**Crystals that contain germanium: calculated Young's modulus, volume per atom, elastic constant C13 and elastic constant C11**

The table lists the Young's modulus, volume per atom, elastic constant C13 and elastic constant C11 of 10 crystals that contain germanium, calculated with GFN1-xTB in tblite.

```
crystal            Young's modulus (GPa)  volume per atom (Å³)  C13 (GPa)  C11 (GPa)
SiGeC6 (P-4m2)                     510.5                   8.4      199.8     576.08
Si4GeSnN8 (R3m)                    388.2                   9.5      106.0     424.47
Si4GePbN8 (R3m)                    345.4                  10.0       96.8     397.03
Si5Ge2SnC4 (P3m1)                  150.5                  15.1       79.5     210.47
Ge5Sn2C (R3m)                       63.4                  22.6       46.9     102.71
Si2Ge (P-3m1)                      106.4                  22.7       46.5     142.62
SiGe4Sn5 (R3m)                      50.6                  28.5       46.4      85.80
Si3Ge7 (R3m)                        95.6                  23.6       43.3     128.08
Ge7Pb (P3m1)                        61.8                  26.2       42.6      90.52
Ge15Pb (P3m1)                       70.8                  25.2       42.0     101.63
```

Crystals with a larger volume per atom tend to have a lower elastic constant C13. The tendency does not hold for SiGe4Sn5 relative to Ge15Pb: with 28.5 Å³ against 25.2 Å³, SiGe4Sn5 has the larger volume per atom, but its elastic constant C13 of 46.4 GPa is higher than that of Ge15Pb, 42.0 GPa. Separating the 3 crystals that contain carbon from the others gives mean elastic constant C13 values of 108.7 GPa and 60.5 GPa, respectively.